**Bulk modulus and c-axis product of resistivity and mean free path of crystals of space group P4/mmm that contain copper**

For 15 crystals of space group P4/mmm that contain copper, the bulk modulus and c-axis product of resistivity and mean free path listed here come from calculations with r2SCAN, carried out in the unnamed code.

```json
[
  {"crystal": "AlCu", "bulk modulus (GPa)": 128.58, "c-axis product of resistivity and mean free path (×10⁻¹⁶ Ω m²)": 7.355},
  {"crystal": "Ti2CuRu", "bulk modulus (GPa)": 180.07, "c-axis product of resistivity and mean free path (×10⁻¹⁶ Ω m²)": 8.099},
  {"crystal": "Ta2CuW", "bulk modulus (GPa)": 219.54, "c-axis product of resistivity and mean free path (×10⁻¹⁶ Ω m²)": 8.304},
  {"crystal": "NiCu2Ag", "bulk modulus (GPa)": 156.48, "c-axis product of resistivity and mean free path (×10⁻¹⁶ Ω m²)": 8.522},
  {"crystal": "CuIr2W", "bulk modulus (GPa)": 282.49, "c-axis product of resistivity and mean free path (×10⁻¹⁶ Ω m²)": 8.598},
  {"crystal": "Al2CuIr", "bulk modulus (GPa)": 184.56, "c-axis product of resistivity and mean free path (×10⁻¹⁶ Ω m²)": 8.742},
  {"crystal": "NiCu", "bulk modulus (GPa)": 197.80, "c-axis product of resistivity and mean free path (×10⁻¹⁶ Ω m²)": 8.816},
  {"crystal": "TiAl2Cu", "bulk modulus (GPa)": 127.23, "c-axis product of resistivity and mean free path (×10⁻¹⁶ Ω m²)": 10.121},
  {"crystal": "Al2CuRu", "bulk modulus (GPa)": 173.44, "c-axis product of resistivity and mean free path (×10⁻¹⁶ Ω m²)": 12.805},
  {"crystal": "Ti3Cu2Mo", "bulk modulus (GPa)": 147.96, "c-axis product of resistivity and mean free path (×10⁻¹⁶ Ω m²)": 13.829},
  {"crystal": "NbCu2Ir", "bulk modulus (GPa)": 208.40, "c-axis product of resistivity and mean free path (×10⁻¹⁶ Ω m²)": 14.019},
  {"crystal": "Ti2AlCu", "bulk modulus (GPa)": 129.66, "c-axis product of resistivity and mean free path (×10⁻¹⁶ Ω m²)": 21.904},
  {"crystal": "Nb2CuRu", "bulk modulus (GPa)": 205.32, "c-axis product of resistivity and mean free path (×10⁻¹⁶ Ω m²)": 25.042},
  {"crystal": "Cu2RuMo", "bulk modulus (GPa)": 226.73, "c-axis product of resistivity and mean free path (×10⁻¹⁶ Ω m²)": 28.471},
  {"crystal": "CaCuO2", "bulk modulus (GPa)": 137.04, "c-axis product of resistivity and mean free path (×10⁻¹⁶ Ω m²)": 958.700}
]
```

Knowing the bulk modulus of a crystal here says little about its c-axis product of resistivity and mean free path, as the two do not follow each other in any clear way.